The table below lists the net spin moment per atom, formation energy and density of states near the Fermi level of 13 crystals of space group P4/mmm, calculated with PBEsol in GPAW.

```
crystal,net moment per atom (μB),formation energy (eV/atom),DOS within 0.2 eV of the Fermi level (states/eV per atom)
Mn2CoNi,2.1,0.0564,0.9
Mn5Ni2Pt3,2.1,-0.0918,0.7
MnFe6Ni,2.0,0.0770,1.3
Fe3Co4Pt,1.9,-0.0127,0.7
Fe2Co5Ni,1.7,0.0317,1.1
Co6NiPt,1.4,-0.0104,1.1
FeCo6Sb,1.2,0.0507,1.4
FeNiPt2,1.2,-0.1831,0.8
BaYMn2O5,0.9,-2.4151,0.3
MnZn2Au,0.7,-0.0493,0.4
MnPd6Pt,0.5,-0.0862,1.5
HfVN2,0.2,-1.4196,0.7
La2TiFeO6,0.2,-2.8880,0.4
```

On the whole, crystals with a higher formation energy also tend to have a larger net spin moment per atom, although the trend is not without exceptions. FeCo6Sb is one case that doesn't fit. Its formation energy of 0.0507 eV/atom is higher than the -0.0918 eV/atom of Mn5Ni2Pt3. Its net spin moment per atom of 1.2 μB is smaller than the 2.1 μB of Mn5Ni2Pt3. Splitting the table into the 6 crystals that contain nickel and those that do not, we find mean values of the net spin moment per atom of 1.8 μB and 0.8 μB respectively.